# Computed values of formation energies for crystals of four elements

The table lists the formation energies of 11 crystals of four elements, calculated with PBEsol in GPAW. The mean atomic mass is determined by the formula and requires no calculation.

| crystal | structure | formation energy (eV/atom) | mean atomic mass (u) |
|---|---|---|---|
| MgZnAu2Pt8 | Cm | −0.224 | 170 |
| GaTlTeSe | Amm2 | −0.422 | 120 |
| NaSbTeSe | R3m | −0.533 | 88 |
| Ni3Pt3Si5Ge | Pm | −0.518 | 81 |
| NaInPI | R3m | −0.583 | 74 |
| GaCuTeS | R3m | −0.349 | 73 |
| NaSr2SiI | P4mm | −0.589 | 71 |
| Zn6WMoN8 | Pm | −0.297 | 49 |
| Hf2TiVO8 | C2/m | −3.041 | 49 |
| Sr2ZrSnO6 | Pmm2 | −2.826 | 48 |
| Zr2HfGeO8 | I-42m | −3.108 | 47 |

In general, the mean atomic mass is higher where the formation energy is higher. Zn6WMoN8 and NaSbTeSe are one exception. Zn6WMoN8 has the higher formation energy of the two, −0.297 eV/atom compared with −0.533 eV/atom, while its mean atomic mass, 49 u, is lower than that of NaSbTeSe, 88 u. The highest and lowest values of the formation energy are those of MgZnAu2Pt8 (−0.224 eV/atom) and Zr2HfGeO8 (−3.108 eV/atom). Averaged over the 3 crystals that contain oxygen, the formation energy is −2.992 eV/atom. Over the other crystals it is −0.439 eV/atom.